Table of maximum atomic spin moment and density of states near the Fermi level for single layers

This table gives 8 single layers with their maximum atomic spin moment and density of states near the Fermi level, calculated in VASP with PBEsol.

```
crystal	max. spin moment of an atom (μB)	DOS within 0.2 eV of the Fermi level (states/eV per atom)
CoPtBr4	2.2	1.2
V2SnS6	0.8	0.7
Mn2FeO6	2.8	0.6
Fe2BiCl	2.5	0.5
LaNdCl4	3.4	0.9
Cr3Te4	3.6	0.5
VPd5Br2	1.0	0.8
VPS4	1.7	0.5
```

The maximum atomic spin moment of Cr3Te4, 3.6 μB, is the largest in the table. That of V2SnS6, 0.8 μB, is the smallest. Here maximum atomic spin moment says little about density of states near the Fermi level. Maximum atomic spin moment averages 1.2 μB over the 3 crystals that contain vanadium and 2.9 μB over the remaining ones.